Films that contain iron: density of states near the Fermi level, maximum atomic spin moment and work function

The density of states near the Fermi level, maximum atomic spin moment and work function given here for 14 films that contain iron are results of LDA calculations carried out with SIESTA 5.4.2.

```
crystal,crystal structure,film,DOS within 0.2 eV of the Fermi level (states/eV per atom),max. spin moment of an atom (μB),work function (eV)
NaLiFe2As2(100),–,"8 Å, Na at the surface",0.63,1.819,3.3
LiFeAs(100),–,"8 Å, Li at the surface",0.70,1.972,4.1
Fe2B(101),I4/mcm,7.9 Å,0.87,2.386,4.5
FeNi(110),P4/mmm,8.7 Å,0.94,2.849,4.6
Fe4Co(001),I4/mmm,21.1 Å,1.06,2.898,3.9
HfFe2Ni2W(100),–,"8 Å, Fe at the surface",1.14,1.818,4.1
Fe2CoNi2Pt(100),–,"12 Å, Pt at the surface",1.20,2.224,5.3
Fe2RuOs(110),–,"8 Å, Os at the surface",1.30,2.597,4.8
Fe2Co3W(010),–,"12 Å, W at the surface",1.32,2.485,4.9
Fe2Co3Mo(010),–,"12 Å, Mo at the surface",1.37,2.475,4.6
Fe2CoNi2Rh(100),–,"12 Å, Rh at the surface",1.38,1.928,5.2
FeCoNi(100),C2/m,11.9 Å,1.41,1.881,5.1
FeRu(110),–,"8 Å, Ru at the surface",1.48,2.700,4.8
FeNi4(001),Immm,6.1 Å,1.74,2.514,4.4
```

The maximum atomic spin moment and the density of states near the Fermi level do not appear to be related in any clear way here. The maximum atomic spin moment ranges from 1.818 μB for HfFe2Ni2W(100) to 2.898 μB for Fe4Co(001). Despite almost equal values of maximum atomic spin moment, 1.819 μB for NaLiFe2As2(100) and 1.818 μB for HfFe2Ni2W(100), the density of states near the Fermi level is 0.63 states/eV per atom for the one and 1.14 states/eV per atom for the other.